Below are the band gaps of 14 crystals that contain germanium. They come from PBE+D3(BJ) calculations in Quantum ESPRESSO. Structural relaxation was done separately, with PBEsol. Mean atomic masses are taken from the formula alone.

| crystal | structure | mean atomic mass (u) | band gap (eV) |
|---|---|---|---|
| Ge3Pb4C | Amm2 | 132 | 0.00 |
| Au2GeCO | Amm2 | 99 | 0.00 |
| LaMg2Ge2 | P-3m1 | 67 | 0.00 |
| ZnCdGeSnO6 | R3 | 47 | 1.57 |
| GeSnO4 | P2_1/c | 43 | 0.97 |
| Ge3N4 | P6_3/m | 39 | 2.17 |
| SiGeSn2O8 | I-4 | 39 | 1.67 |
| Si2GeC | Pm | 35 | 0.00 |
| GeO2 | P6_222 | 35 | 3.29 |
| Mg2GeSnO6 | R3 | 34 | 2.67 |
| Ge2SiN4 | P2_1/m | 33 | 2.96 |
| Si3Ge3N8 | P-6 | 30 | 3.27 |
| SiGeO4 | P2_1/c | 27 | 3.06 |
| SiGeO4 | P-42_1m | 27 | 3.05 |

For the 3 crystals that contain carbon, the band gap averages 0.00 eV. The remaining crystals average 2.24 eV. A trend links the two properties. When the mean atomic mass is higher, the band gap is usually smaller. Compare ZnCdGeSnO6 with Si2GeC. The mean atomic mass of ZnCdGeSnO6 is higher, at 47 u against 35 u. But its band gap is larger, at 1.57 eV against 0.00 eV.